For 10 point defects in crystals that contain chlorine, the maximum gap near the Fermi level and maximum atomic spin moment were calculated in the unnamed code with r2SCAN+rVV10, and the table collects the results. The geometries used here came from an earlier relaxation with r2SCAN.

| crystal | crystal structure | defect | max. gap near the Fermi level (eV) | max. spin moment of an atom (μB) |
|---|---|---|---|---|
| Cd2AgCCl | P4mm | Ni-doped, cell of 30 atoms | 0.41 | 0.80 |
| Cu2WP2Cl2 | – | Cl vacancy, sheet, cell of 27 atoms | 0.58 | 0.33 |
| Li6BrClO2 | P4/mmm | Ni-doped, cell of 30 atoms | 1.20 | 0.78 |
| Sr2CrClO4 | Pbcm | O vacancy (site 2 of 2), cell of 31 atoms | 1.34 | 1.86 |
| CsRbNi2Cl6 | P-6m2 | F interstitial, cell of 31 atoms | 1.39 | 1.59 |
| Rb2SnBr3Cl3 | Fmm2 | Cl interstitial, cell of 37 atoms | 1.39 | 0.47 |
| Cs2PtCl3F3 | Fmm2 | Cl vacancy (site 2 of 2), cell of 35 atoms | 1.73 | 0.41 |
| K2BrClO6 | R3m | Cl vacancy, cell of 69 atoms | 2.08 | 0.30 |
| LaCl3 | P6_3/m | Cl vacancy, cell of 23 atoms | 3.82 | 0.13 |
| ThCs2Cl6 | P-3m1 | Cl vacancy, cell of 26 atoms | 4.50 | 0.28 |

As a tendency, crystals with a larger maximum atomic spin moment showed a smaller maximum gap near the Fermi level. A counterexample was the F interstitial in CsRbNi2Cl6 compared with the Cl vacancy in Cu2WP2Cl2. Its maximum atomic spin moment of 1.59 μB exceeded the 0.33 μB of the Cl vacancy in Cu2WP2Cl2, but its maximum gap near the Fermi level of 1.39 eV was larger than the 0.58 eV of the Cl vacancy in Cu2WP2Cl2. The Cl vacancy in ThCs2Cl6 had the largest maximum gap near the Fermi level, 4.50 eV, and Ni-doped Cd2AgCCl the smallest, 0.41 eV.